The table lists distance to the site's neighbours and change in volume per atom for 11 point defects in crystals that contain carbon, calculated with MACE-MPA-0 in MACE.

```
crystal  crystal structure                      defect  mean distance to neighbours (Å)  change in volume (%)
ZrTiCN                 R3m                       25% B                            2.285                   2.3
ZrHf3C4               R-3m  Ta-doped, cell of 32 atoms                            2.285                  -0.9
Ti3WC4                R-3m   B-doped, cell of 32 atoms                            2.208                   0.7
Ti4C3N               Pm-3m   S-doped, cell of 32 atoms                            2.323                   2.8
Ti2CN               P4/mmm  Zr-doped, cell of 32 atoms                            2.214                   1.9
TiTa7C8               Pmmm                     14.3% W                            2.218                  -0.6
Hf2InC            P6_3/mmc  Zn-doped, cell of 32 atoms                            3.206                  -0.8
VWC2                  Pmm2                     6.25% B                            2.177                   0.5
Zr2CS             P6_3/mmc                    12.5% Cl                            2.766                   0.5
SiC            zinc blende                      3.7% P                            2.161                   2.1
Ti8C5                 R-3m  Mn-doped, cell of 26 atoms                            2.023                  -0.9
```

Change in volume per atom and distance to the site's neighbours are not clearly related in these data. Averaged over the 3 crystals that contain nitrogen, the change in volume per atom is 2.3 %. Over the remaining crystals it is 0.1 %.